## Crystals of the Cu3Au type: Young's modulus, lattice parameter a, density and elastic constant C11

Here are 10 crystals of the Cu3Au type, each with its Young's modulus, lattice parameter a, density and elastic constant C11 as calculated by PET-OMat-S. The calculations were run in UPET.

```
crystal  Young's modulus (GPa)   a (Å)  density (g/cm³)  C11 (GPa)
TiCo3                      207  3.5736             8.17     225.86
FeCu3                      109  3.6320             8.54     154.26
Co3Au                      226  3.6997            12.26     256.96
PtRu3                      446  3.8409            14.60     461.40
NiMo3                      130  3.8670             9.95     228.33
CuPt3                      182  3.8912            18.29     273.19
NbRu3                      299  3.9006            11.08     347.55
AgPt3                      155  3.9983            18.01     235.07
ScPt3                      216  4.0040            16.30     268.89
Mg3Sc                       43  4.5122             2.13      46.18
```

Crystals with a higher elastic constant C11 tend to have a higher Young's modulus as well. One exception is CuPt3. Its elastic constant C11 of 273.19 GPa is higher than the 256.96 GPa of Co3Au, but its Young's modulus, at 182 GPa, is lower than that of Co3Au, at 226 GPa. No crystal here exceeds PtRu3 in Young's modulus, which reaches 446 GPa, and none falls below Mg3Sc, at 43 GPa.